**Calculated values of elastic constant C12 and longitudinal speed of sound for crystals of space group I-4m2 that contain nitrogen**

Here I collect 13 crystals of space group I-4m2 that contain nitrogen and give their elastic constant C12 and longitudinal speed of sound, each calculated with PET-MAD-S 1.6 using UPET.

```
crystal    C12 (GPa)  longitudinal speed of sound (km/s)
Au4IN             70                                 3.0
AlIn2Sb2N         45                                 4.2
AlIn2As2N         35                                 4.9
AlGa2As2N         39                                 5.7
GaIn2N3           59                                 6.0
LiTa2InN4        208                                 6.3
ZrHf2TiN4         81                                 6.3
Ga2InN3           57                                 6.6
Nb4CN2           118                                 6.8
Y2ScInN4          90                                 7.3
CaMgHN            68                                 7.6
Ti4CN2            92                                 8.9
AlB2PN2           29                                11.5
```

The elastic constant C12 ranges from 29 GPa for AlB2PN2 to 208 GPa for LiTa2InN4. As far as this table goes, the elastic constant C12 does not follow the longitudinal speed of sound in any recognisable way. The mean elastic constant C12 is 37 GPa for the 4 crystals that contain aluminium and 94 GPa for all other crystals here.